Computed change in volume per atom and distance to the site's neighbours of selected point defects in crystals that contain hafnium

Calculated values of change in volume per atom and distance to the site's neighbours for 19 point defects in crystals that contain hafnium follow. Method: LDA. Program: Quantum ESPRESSO.

| crystal | crystal structure | defect | change in volume (%) | mean distance to neighbours (Å) |
|---|---|---|---|---|
| Sr2HfRuO6 | I4/m | 4.17% F | 0.56 | 2.09 |
| ZrHf3O8 | Pmm2 | V-doped, cell of 24 atoms | 0.24 | 2.21 |
| Hf4Nb2CN5 | P-3m1 | 20% O | 0.14 | 2.26 |
| Hf2InC | P6_3/mmc | 25% B | 1.67 | 2.29 |
| HfTi3AlN3 | P-3m1 | 16.7% O | −0.05 | 2.21 |
| Hf2Cu | I4/mmm | 25% Zr, −0.8% biaxial strain in the (001) plane | 0.57 | 2.98 |
| HfSeS | Cm | 16.7% Sb | −0.21 | 2.85 |
| HfWN | P31m | 16.7% C | 0.52 | 2.15 |
| HfSe2 | CdI2 type | 25% P | −5.88 | 2.56 |
| Hf2TiNbO8 | C2/m | 12.5% F | −0.04 | 2.15 |
| HfTi3O8 | P2/m | 12.5% N | 1.58 | 2.07 |
| HfSn3O8 | C2/m | N-doped, cell of 24 atoms | 0.97 | 2.09 |
| HfMoCN | P3m1 | 25% Sn | 4.49 | 2.33 |
| Hf | Cmcm | 12.5% Zr, +0.75% biaxial strain in the (10-10) plane | 0.21 | 3.12 |
| HfTaW2Se8 | P-6m2 | 12.5% P | −2.64 | 2.62 |
| ZrHf2TiO8 | P-4m2 | P-doped, cell of 24 atoms | 3.64 | 2.37 |
| HfTiC2 | R-3m | Ta-doped, cell of 28 atoms | 0.65 | 2.19 |
| Hf3CN2 | P6_322 | 25% Se | 10.23 | 2.50 |
| Zr2Hf5N7 | Immm | 14.3% O | −0.10 | 2.27 |

No clear relation between the distance to the site's neighbours and the change in volume per atom is seen in this table. Mean distance to the site's neighbours: 2.68 Å for the 3 crystals that contain selenium, 2.33 Å for the rest.